Minimum direct gap, effective hole mass and effective electron mass across single layers

This table holds calculated values of minimum direct gap, effective hole mass and effective electron mass for 7 single layers. The calculations used r2SCAN+rVV10 and were run in VASP. All crystals entered the calculations in structures previously relaxed with PBE+D3(BJ).

| crystal | minimum direct gap (eV) | hole mass (mₑ) | electron mass (mₑ) |
|---|---|---|---|
| Mg4H2O5 | 3.29 | 0.78 | 0.87 |
| CdI2 | 3.09 | 0.75 | 0.47 |
| GaInS2 | 2.54 | 3.37 | 0.23 |
| WS2 | 2.06 | 0.41 | 0.31 |
| GaIn5Te2Se4 | 1.45 | 0.26 | 0.19 |
| PtSnSe3S | 1.44 | 0.40 | 0.48 |
| Hf2SeS3 | 1.22 | 0.24 | 0.41 |

The effective hole mass and the minimum direct gap tend to move together. Where the effective hole mass is larger, the minimum direct gap is mostly larger too. GaInS2 and Mg4H2O5 go against this tendency. GaInS2 has the larger effective hole mass (3.37 mₑ against 0.78 mₑ), yet its minimum direct gap, 2.54 eV, is smaller than that of Mg4H2O5, 3.29 eV.